# Table of volume per atom, shear modulus and Debye temperature: crystals that contain hafnium

Listed below are 9 crystals that contain hafnium with their volume per atom, shear modulus and Debye temperature. All values were calculated with PBEsol, using Quantum ESPRESSO 7.5.

| crystal | structure | volume per atom (Å³) | shear modulus (GPa) | elastic Debye temperature (K) |
|---|---|---|---|---|
| Hf2TiB6 | R-3m | 9.348 | 254.23 | 811.6 |
| HfNbB4 | Pmmm | 9.405 | 239.22 | 789.0 |
| Hf2TiN3 | I4/mmm | 10.818 | 171.75 | 579.1 |
| Hf2NbCN2 | I4mm | 11.349 | 179.03 | 568.9 |
| HfGeO4 | P2/c | 12.170 | 55.95 | 407.2 |
| HfPN3 | Amm2 | 14.297 | 65.11 | 459.5 |
| ZrHfN2O | I4mm | 17.311 | 40.78 | 338.4 |
| HfMo2 | cubic Laves | 17.510 | 69.85 | 314.9 |
| HfAs | rock salt | 19.252 | 65.11 | 302.7 |

A higher Debye temperature tends to go with a smaller volume per atom, though not in every case. One exception: HfPN3 has a higher Debye temperature than HfGeO4, 459.5 K against 407.2 K, but a larger volume per atom, 14.297 Å³ against 12.170 Å³. The volume per atom ranges from 9.348 Å³ for Hf2TiB6 to 19.252 Å³ for HfAs.